Below are formation energy, maximum zone-centre phonon frequency without LO shift and density of 14 crystals of space group Fm-3m. All values were calculated in VASP with PBE.

| crystal | formation energy (eV/atom) | max. phonon at Γ, no LO shift (cm⁻¹) | density (g/cm³) |
|---|---|---|---|
| Ba2ZrHfO6 | -3.338 | 780.4 | 7.1 |
| Ba2YNbO6 | -3.140 | 775.2 | 6.0 |
| K2TaVO6 | -2.376 | 830.7 | 5.6 |
| Ag2SiF6 | -2.183 | 683.3 | 4.9 |
| ScTaGe2O6 | -2.000 | 880.7 | 5.9 |
| Ba2TlReO6 | -1.925 | 795.2 | 7.1 |
| K2TiCl6 | -1.817 | 319.7 | 2.2 |
| TaFePb2O6 | -1.748 | 786.5 | 9.4 |
| Na2TaNbS6 | -0.832 | 484.6 | 3.8 |
| Li3As | -0.702 | 373.1 | 2.8 |
| Ba3Sb | -0.302 | 78.2 | 5.2 |
| Sr3In | -0.141 | 112.1 | 3.9 |
| Ni3Sb | -0.111 | 219.5 | 9.5 |
| Mo3Si | -0.055 | 287.1 | 8.8 |

A higher formation energy tends to go with a lower maximum zone-centre phonon frequency without LO shift, with some exceptions. Compared with Ba2ZrHfO6, ScTaGe2O6 has the higher formation energy (-2.000 eV/atom against -3.338 eV/atom), yet its maximum zone-centre phonon frequency without LO shift of 880.7 cm⁻¹ is higher than the 780.4 cm⁻¹ of Ba2ZrHfO6.